The distance to the site's neighbours and density of states near the Fermi level below were calculated for 7 point defects in crystals that contain copper with PBEsol, using VASP.

```
crystal   crystal structure                                         defect  mean distance to neighbours (Å)  DOS within 0.4 eV of the Fermi level (states/eV per atom)
Al3Cu                  C2/m                                       5.56% Ga                            2.788                                                        0.3
CuPt                   R-3m                                       6.25% Ag                            2.720                                                        0.5
ZrCuSiAs             P4/nmm                                       12.5% Ga                            2.716                                                        0.2
Al3CuAg                P3m1                     Li-doped, cell of 30 atoms                            2.657                                                        0.3
Cu3Pd                P4/mmm  25% Au, −2% biaxial strain in the (001) plane                            2.599                                                        0.3
CuSe2                  Pa-3                                        12.5% S                            2.389                                                        0.6
SrCu2O3                Cmmm                                        8.33% N                            1.880                                                        0.3
```

Al3Cu with 5.56% Ga has the largest distance to the site's neighbours in the table, 2.788 Å, and SrCu2O3 with 8.33% N the smallest distance to the site's neighbours, 1.880 Å. Across these crystals, density of states near the Fermi level and distance to the site's neighbours do not follow each other in any clear way.